### A table of volume per atom and density for crystals of space group P-62m

We calculated the volume per atom and density of 12 crystals of space group P-62m with PBE, using VASP, and list them in the table. Unlike the other columns, the mean atomic mass is not calculated but taken from the chemical formula.

| crystal | volume per atom (Å³) | mean atomic mass (u) | density (g/cm³) |
|---|---|---|---|
| Tb3YPb | 42.9 | 155 | 6.0 |
| TiH5 | 5.3 | 9 | 2.8 |
| LaAl3N2 | 17.6 | 41 | 3.9 |
| HfH5 | 6.4 | 31 | 8.0 |
| Zr4Ag | 29.7 | 95 | 5.3 |
| K3BaF5 | 21.7 | 39 | 3.0 |
| ZrNbTe3 | 34.9 | 113 | 5.4 |
| In6O | 25.8 | 101 | 6.5 |
| Bi3Te2S | 30.3 | 152 | 8.3 |
| ZrH5 | 6.6 | 16 | 4.0 |
| BeSn2S3 | 20.6 | 57 | 4.6 |
| Ge5Sn | 25.6 | 80 | 5.2 |

The volume per atom ranges from 5.3 Å³ for TiH5 up to 42.9 Å³ for Tb3YPb. Crystals with a higher mean atomic mass tend to have a larger volume per atom as well. LaAl3N2 and K3BaF5 provide a counterexample. The mean atomic mass of LaAl3N2 is higher (41 u against 39 u), but the volume per atom of LaAl3N2 is smaller (17.6 Å³ against 21.7 Å³). In TiH5 5.3 Å³, ZrH5 6.6 Å³, HfH5 6.4 Å³, the steps down the group do not move the volume per atom consistently one way. Averaged over the 3 crystals that contain hydrogen, the volume per atom comes to 6.1 Å³. For the remaining crystals the mean is 27.7 Å³.